The following table gathers calculated band gaps for 11 crystals of space group Fm-3m. The calculations were performed in FLEUR at the PBEsol level. Structural relaxation had been carried out in advance with PBE. The column giving the mean atomic mass is derived from the formula, not from the calculations.

```
crystal    mean atomic mass (u)  band gap (eV)
TaNb3                     114.9           0.00
Sr6BiSbN2                  88.4           0.28
Cs2ReCl6                   73.9           1.08
TiTl2AgF6                  67.8           0.00
KLaHf2O6                   63.1           2.62
Cs2NaBiF6                  61.2           4.94
FeNi3                      58.0           0.00
NaZr2BiO6                  51.0           0.81
LaF3                       49.0           4.98
Fe2Co21B6                  48.8           0.00
Li3In                      33.9           0.00
```

No evident connection between the mean atomic mass and the band gap emerges from these values. LaF3 and Fe2Co21B6 have almost the same mean atomic mass (49.0 u and 48.8 u), but clearly different band gaps: 4.98 eV and 0.00 eV. Not all of these crystals need be obtainable in practice, and calculations of this sort cannot settle the matter. Some exist only on paper.